This table gives computed density and maximum zone-centre phonon frequency without LO shift for 9 crystals that contain zirconium. The calculations used MACE-MPA-0 as implemented in MACE. The mean atomic mass column requires no calculation. The formula alone determines it.

```
crystal     structure  density (g/cm³)  mean atomic mass (u)  max. phonon at Γ, no LO shift (cm⁻¹)
ZrW2MoN2         Amm2           12.085                    97                                   504
Sr2Zr2Se5O       Amm2            4.692                    77                                   545
ZrHf2Sn3N8         P1            6.996                    65                                   697
ZrTaNb2N4        R-3m            9.412                    64                                   486
ZrTaV2Si4        Pmmm            6.817                    61                                   363
Ba3ZrNb2O9      P-3m1            6.283                    56                                   563
BaSrZr2O6        Pmm2            5.521                    50                                   746
LiZr2BiO6      P4/mmm            5.708                    49                                   774
Li2ZrAlBO6        R3m            2.836                    22                                  1085
```

A higher mean atomic mass usually goes with a lower maximum zone-centre phonon frequency without LO shift in this set. Sr2Zr2Se5O and ZrTaV2Si4 form an exception. Sr2Zr2Se5O leads in mean atomic mass, with 77 u against 61 u. Its maximum zone-centre phonon frequency without LO shift is higher nonetheless, with 545 cm⁻¹ against 363 cm⁻¹.